## Change in volume per atom, distance to the site's neighbours and substitution energy calculated for point defects in crystals that contain nitrogen

The following table gives the change in volume per atom, distance to the site's neighbours and substitution energy of 8 point defects in crystals that contain nitrogen, as calculated in VASP 6.6.1 with PBE.

```
crystal     crystal structure                      defect  change in volume (%)  mean distance to neighbours (Å)  substitution energy (eV)
Y2Sc3In2N7               Imm2  Zr-doped, cell of 28 atoms                −0.577                            2.277                    −4.194
Al4GaInN6                P3m1  Hg-doped, cell of 36 atoms                 2.942                            2.282                     6.618
AlGa2As2N                Imm2  Ge-doped, cell of 30 atoms                 0.209                            2.413                     1.050
NaNO3                    R-3c  Ca-doped, cell of 40 atoms                 0.166                            2.384                    −1.253
ScN                 rock salt  Si-doped, cell of 32 atoms                 4.322                            2.456                     6.811
MoN                    P6_3mc   S-doped, cell of 32 atoms                 2.763                            2.372                     1.657
B2PN                       Cm   O-doped, cell of 32 atoms                −0.908                            1.840                    −1.118
Sc2AlN3                  Immm  Pb-doped, cell of 30 atoms                 3.287                            2.382                     7.611
```

Of the crystals in the table, Pb-doped Sc2AlN3 has the highest substitution energy, at 7.611 eV, and Zr-doped Y2Sc3In2N7 has the lowest, at −4.194 eV. The change in volume per atom and the substitution energy mostly move in the same direction. A crystal with a larger change in volume per atom usually also has a higher substitution energy. One exception: Zr-doped Y2Sc3In2N7 has a larger change in volume per atom than O-doped B2PN (−0.577 % against −0.908 %), while the substitution energy of Zr-doped Y2Sc3In2N7 is lower (−4.194 eV against −1.118 eV). Splitting the table by whether the crystals contain aluminium gives 3 crystals with a mean substitution energy of 5.093 eV, and a mean of 0.381 eV for the rest. The defects are neutral, and their energies are given for atoms exchanged with the pure elements.